The values below are calculated, not measured. They give the change in volume per atom and distance to the site's neighbours of 14 point defects in crystals that contain oxygen, from N12 runs in VASP 6.6.1.

| crystal | crystal structure | defect | change in volume (%) | mean distance to neighbours (Å) |
|---|---|---|---|---|
| AlAgO2 | Pna2_1 | Ga-doped, cell of 32 atoms | 1.000 | 1.829 |
| CoPdO2 | R-3m | 25% Fe | −0.994 | 1.883 |
| WO3 | P6/mmm | 11.1% Ti | 0.493 | 1.920 |
| Ba2NbFeO6 | Fm-3m | Ta-doped, cell of 40 atoms | 0.049 | 1.982 |
| BaNiO3 | P6_3mc | Pt-doped, cell of 30 atoms | 3.046 | 2.004 |
| ZrSiO4 | I4_1/amd | Bi-doped, cell of 48 atoms | 3.846 | 2.027 |
| LiNbO3 | R3c | 12.5% Ru | −0.238 | 2.086 |
| TaInO4 | P2/c | Zn-doped, cell of 24 atoms | −1.018 | 2.131 |
| In2O3 | R-3c | 25% Au | 1.377 | 2.227 |
| PbO2 | rutile | 3.12% C | 1.109 | 2.281 |
| LaAlO3 | R-3c | Lu-doped, cell of 40 atoms | −0.783 | 2.613 |
| BaSrCa2Sb2O | I4mm | As-doped, cell of 35 atoms | 3.939 | 2.727 |
| Ca3SiO | Imma | P-doped, cell of 40 atoms | −0.381 | 3.289 |
| Ca3SnO | Pm-3m | Si-doped, cell of 40 atoms | −1.203 | 3.309 |

Knowing the change in volume per atom of a crystal here does not tell us much about its distance to the site's neighbours. Of all crystals here, As-doped BaSrCa2Sb2O has the largest change in volume per atom. Its value is 3.939 %. The smallest change in volume per atom belongs to Si-doped Ca3SnO, with −1.203 %. The change in volume per atom averages 2.345 % over the 3 crystals that contain barium. Over the other crystals it averages 0.292 %.